## Densities of states near the Fermi level across crystals that contain silicon

I calculated the densities of states near the Fermi level for 7 crystals that contain silicon with PBEsol+SOC, using GPAW, and put the results in the table below. Structural relaxation was done separately, with PBE, before any of these values were calculated. The mean atomic mass isn't a calculated result. It follows directly from the formula.

| crystal | mean atomic mass (u) | DOS within 0.2 eV of the Fermi level (states/eV per atom) |
|---|---|---|
| Ir6Si2Ge (P-62m) | 142.46 | 0.8 |
| NiPt3Si3Ge (Pm) | 100.10 | 0.3 |
| ZrTaSi2 (Pmmm) | 82.09 | 0.5 |
| HfNbSi4 (Amm2) | 63.96 | 0.5 |
| TaVMoSi6 (P2) | 55.15 | 0.4 |
| MoSi2 (I4/mmm) | 50.71 | 0.1 |
| SiC (Pm) | 20.05 | 0.2 |

Going up in density of states near the Fermi level, the mean atomic mass mostly goes up as well: a higher density of states near the Fermi level tends to come with a higher mean atomic mass. It doesn't hold for HfNbSi4 and NiPt3Si3Ge. With 0.5 states/eV per atom against 0.3 states/eV per atom, HfNbSi4 has the higher density of states near the Fermi level of the two, yet its mean atomic mass (63.96 u) is lower than that of NiPt3Si3Ge (100.10 u). At the top end for density of states near the Fermi level is Ir6Si2Ge with 0.8 states/eV per atom. At the bottom is MoSi2 with 0.1 states/eV per atom.